Below are 14 films with (010) faces with their mean nearest-neighbour distance and surface energy, all computed at the LDA level using Quantum ESPRESSO 7.5.

```
crystal	crystal structure	film	mean nearest-neighbour distance (Å)	surface energy (J/m²)
TiSiO4(010)	Cmmm	9.4 Å	1.804	1.5
TiO2(010)	Pnma	7.4 Å	1.798	0.6
Li3Zn2SbO6(010)	C2/m	13.4 Å	1.997	1.2
Pb2SeS(010)	C2/m	6.3 Å	2.848	0.7
TiVSi4(010)	Amm2	6.9 Å	2.419	2.1
AgSe(010)	C2/c	8.2 Å	2.598	0.8
HfO2(010)	P2_1/c	10.3 Å	2.012	3.0
PdSe2(010)	Pa-3	9.4 Å	2.439	0.5
Ta2NbN3(010)	Ima2	4.5 Å	1.991	3.8
NiMo2B2(010)	Immm	4.5 Å	1.963	3.4
MnCoSi(010)	Pnma	3.5 Å	2.311	2.7
AlInCu2O4(010)	C2/m	6.0 Å	1.838	1.1
Sc2AlIn3N6(010)	C2/m	14.3 Å	2.122	2.1
NbAlO4(010)	Cmmm	9.7 Å	1.882	0.7
```

In this table, mean nearest-neighbour distance and surface energy show no clear relation. For the 3 crystals that contain selenium, the mean surface energy is 0.7 J/m², compared with 2.0 J/m² for all other entries.